Listed below are the maximum atomic spin moment and maximum gap near the Fermi level of 9 oxygen vacancies, as calculated with r2SCAN using VASP. The geometries were not relaxed in these calculations but had been optimized earlier with PBEsol.

| crystal | crystal structure | defect | max. spin moment of an atom (μB) | max. gap near the Fermi level (eV) |
|---|---|---|---|---|
| Li2MgMn3O8 | R-3m | O vacancy (next to 1 Li and 3 Mn), cell of 27 atoms | 2.879 | 0.491 |
| Li2AlFeO4 | Pmn2_1 | O vacancy (site 1 of 3), cell of 31 atoms | 3.977 | 0.995 |
| MnO | R-3m | O vacancy, cell of 27 atoms | 4.435 | 1.281 |
| NiO | R-3m | O vacancy, cell of 27 atoms | 1.547 | 1.408 |
| HfTi2VO8 | P2/m | O vacancy (next to 2 Ti and 1 V), cell of 23 atoms | 1.762 | 1.571 |
| Mg2TiO4 | Imma | O vacancy (next to 3 Mg and 1 Ti), cell of 27 atoms | 0.331 | 2.124 |
| TiO2 | P4_2/mnm | O vacancy, cell of 23 atoms | 0.342 | 2.185 |
| Ba3HfTi2O9 | Cmm2 | O vacancy (next to 1 Hf and 1 Ti), cell of 29 atoms | 0.264 | 2.230 |
| Ba2SrTi3O9 | Amm2 | O vacancy (site 1 of 6), cell of 29 atoms | 0.264 | 2.330 |

- The mean maximum atomic spin moment amounts to 0.593 μB for the 5 crystals that contain titanium and to 3.209 μB for all other crystals in the table.
- The maximum atomic spin moments and maximum gaps near the Fermi level in the table are broadly anticorrelated: crystals with a larger maximum atomic spin moment mostly show a smaller maximum gap near the Fermi level.
- This trend is not followed by the O vacancy in MnO and the O vacancy in Li2MgMn3O8. For the O vacancy in MnO, the maximum atomic spin moment is 4.435 μB and the maximum gap near the Fermi level is 1.281 eV, while for the O vacancy in Li2MgMn3O8 they are 2.879 μB and 0.491 eV. Thus the maximum atomic spin moment of the O vacancy in MnO is larger, but its maximum gap near the Fermi level is larger.